**Calculated transverse speed of sound and shear modulus of crystals that contain scandium**

The transverse speed of sound and shear modulus of 13 crystals that contain scandium are given below. These values come from calculations with SevenNet-0 in SevenNet.

```
crystal              transverse speed of sound (km/s)  shear modulus (GPa)
ScN (zinc blende)                                3.87                49.88
ScInO3 (R3c)                                     3.32                60.03
ScInO3 (R32)                                     3.31                59.67
ScInSe2 (R3m)                                    1.72                14.81
Lu5Sc3Te (P-62m)                                 1.31                13.45
ScAlGa2O6 (R3)                                   4.04                81.87
EuScMn4P4 (P2/m)                                 2.98                49.90
LaScAlBiO6 (R3)                                  2.64                44.53
Sc2Al2SiO8 (C2/m)                                4.25                66.36
ScNb2VB4 (P1)                                    3.64                79.01
YScAl2In2N6 (P3m1)                               3.37                68.01
Sc2Al3GaIn2O12 (R3)                              3.88                78.42
ScInCdO4 (R3m)                                   2.46                34.02
```

Of all the crystals, Sc2Al2SiO8 has the highest transverse speed of sound, with 4.25 km/s. At the other end stands Lu5Sc3Te, with 1.31 km/s. A tendency appears when we sort by the shear modulus. As the shear modulus becomes higher, the transverse speed of sound mostly becomes higher. An example against the trend is ScInO3 (R3c) compared with ScN. With 60.03 GPa against 49.88 GPa, ScInO3 (R3c) has the higher shear modulus. Its transverse speed of sound, however, is lower: 3.32 km/s against 3.87 km/s. Next, compare ScNb2VB4 with Sc2Al2SiO8. This comparison also goes against the tendency. The shear modulus is 79.01 GPa for ScNb2VB4 and 66.36 GPa for Sc2Al2SiO8, so the shear modulus of ScNb2VB4 is higher. The transverse speed of sound is 3.64 km/s for ScNb2VB4 and 4.25 km/s for Sc2Al2SiO8. Thus the transverse speed of sound of ScNb2VB4 is lower than that of Sc2Al2SiO8. The mean transverse speed of sound depends on the group. It is 3.64 km/s for the 5 crystals that contain aluminium. It is 2.83 km/s for those that do not.